The volume per atom and formation energy of 12 crystals of three elements appear in the table that follows. They come from calculations with PBE, carried out in VASP. The mean atomic mass listed here is fixed by the formula and is not part of the computed data.

```
crystal           mean atomic mass (u)  volume per atom (Å³)  formation energy (eV/atom)
Hf10FeSb5 (I422)                 153.1                 21.02                       -0.45
NaInH4 (R-3m)                     23.6                 11.61                        0.25
Hf4C3N (Pm-3m)                    95.5                 12.32                       -1.26
InCu2Sb (Pmn2_1)                  90.9                 18.98                        0.06
Al2CoPd4 (Pnma)                   76.9                 14.26                       -0.59
Co6W7B8 (P6/m)                    82.2                 10.16                       -0.31
Er3Co2Si2 (Pbcm)                  96.5                 18.43                       -0.67
InCu2Ag3 (P-6m2)                  94.3                 17.02                        0.12
TaNb5C5 (Cm)                      64.1                 12.23                       -0.69
CoNiSi2 (Pmn2_1)                  43.4                 11.96                       -0.53
SmNi9W3 (Imm2)                    94.6                 13.31                       -0.12
LaPd2P2 (I4/mmm)                  82.7                 17.79                       -1.02
```

No clear tendency links the mean atomic masses to the formation energies of these crystals.

It is usual for PBE to give slightly larger volumes than those measured, so the densities it gives are slightly low.